## Crystals of space group R3m that contain carbon: band gap, lattice parameter a and density

For 10 crystals of space group R3m that contain carbon, the table gives the band gap, lattice parameter a and density as obtained from TPSS calculations carried out with VASP. The mean atomic mass in the table is not a result of the calculations but follows directly from the chemical formula.

```
crystal    mean atomic mass (u)  band gap (eV)   a (Å)  density (g/cm³)
SiC3                       16.0            1.5  2.8382             3.26
SiC                        20.0            1.9  3.0840             3.20
TiSiC2                     25.0            1.3  3.1860             3.52
ZrVCN                      42.0            0.0  3.1233             6.54
GeC                        42.3            1.9  3.2663             5.69
HfSiC2                     57.6            1.2  3.2981             7.27
SnC                        65.4            0.6  3.5941             6.61
ZrTa4W3C8                  91.4            0.0  3.1570            13.70
ZrHf2CN                    94.8            0.0  3.2721            10.73
ZrHf2AsC                  107.0            0.0  3.4030            10.05
```

Of the crystals listed, SnC has the largest lattice parameter a, 3.5941 Å, and SiC3 the smallest, 2.8382 Å. If the crystals are compared in pairs, the one with the higher mean atomic mass mostly has the larger lattice parameter a too. ZrTa4W3C8 and GeC go against this trend. ZrTa4W3C8 has the higher mean atomic mass of the two (91.4 u against 42.3 u), yet its lattice parameter a, 3.1570 Å, is smaller than that of GeC, 3.2663 Å.